## Densities of states near the Fermi level of crystals of four elements

For 14 crystals of four elements, we calculate the densities of states near the Fermi level with PBEsol, running the calculations in GPAW, and collect the results in the table below. Unlike the other columns, the mean atomic mass needs no calculation beyond the formula itself.

| crystal | structure | DOS within 0.2 eV of the Fermi level (states/eV per atom) | mean atomic mass (u) |
|---|---|---|---|
| InCuAgAu | F-43m | 0.26 | 120.8 |
| Fe2Ni2PdPt3 | Pmmm | 0.86 | 115.1 |
| ZnInNiBi | P3m1 | 0.39 | 112.0 |
| Sr3Hf3In2C2 | P-4m2 | 0.34 | 105.2 |
| Zn2CuAuGe2 | R3m | 0.31 | 89.4 |
| Sc2V2CuPt | P4/mmm | 0.93 | 75.1 |
| SrCuPbO3 | Imm2 | 0.13 | 67.7 |
| Mg2ZnTeSe2 | P-3m1 | 0.12 | 66.6 |
| Ti2WMoSi4 | Pmm2 | 0.43 | 61.0 |
| La2TiNiS6 | Fm-3m | 0.32 | 57.7 |
| ZrNbCN | R3m | 0.33 | 52.5 |
| ZrCo2PbO6 | P4/mmm | 0.47 | 51.2 |
| ZrTi2PdSi4 | Pm | 0.61 | 50.7 |
| Sn2NClF4 | Pmmm | 0.60 | 45.4 |

Sc2V2CuPt has the highest density of states near the Fermi level in the table, 0.93 states/eV per atom, while Mg2ZnTeSe2 has the lowest, 0.12 states/eV per atom. This set of crystals reveals no clear connection between the mean atomic mass and the density of states near the Fermi level.